The table lists the substitution energy and density of states near the Fermi level of 7 silicon-doped crystals that contain copper, calculated with PBE in VASP 6.6.1.

\begin{tabular}{lrrrr}
\hline
crystal & crystal structure & defect & substitution energy (eV) & DOS within 0.4 eV of the Fermi level (states/eV per atom) \\
\hline
AlCu & C2/m & Si-doped, cell of 30 atoms & 0.79 & 0.222 \\
Al2Cu & CdI2 type & Si-doped, cell of 27 atoms & 0.46 & 0.272 \\
YCuAs2 & P4/nmm & Si-doped, cell of 32 atoms & 1.01 & 0.291 \\
Al8Cu2PtIr & C222 & Si-doped, cell of 36 atoms & 0.37 & 0.392 \\
Cu3SbSe4 & I-42m & Si-doped, cell of 32 atoms & -0.78 & 0.410 \\
Cu3AsSe4 & I-42m & Si-doped, cell of 32 atoms & -1.14 & 0.427 \\
Hf2Al3Cu & R-3m & Si-doped, cell of 24 atoms & -0.25 & 0.630 \\
\hline
\end{tabular}

The density of states near the Fermi level and the substitution energy tend to move in opposite directions: a higher density of states near the Fermi level usually comes with a lower substitution energy. Compare Si-doped YCuAs2 with Si-doped AlCu: the density of states near the Fermi level is 0.291 states/eV per atom for Si-doped YCuAs2 and 0.222 states/eV per atom for Si-doped AlCu, while the substitution energy is 1.01 eV and 0.79 eV. So the crystal with the higher density of states near the Fermi level here has the higher substitution energy. The substitution energy ranges from −1.14 eV for Si-doped Cu3AsSe4 to 1.01 eV for Si-doped YCuAs2.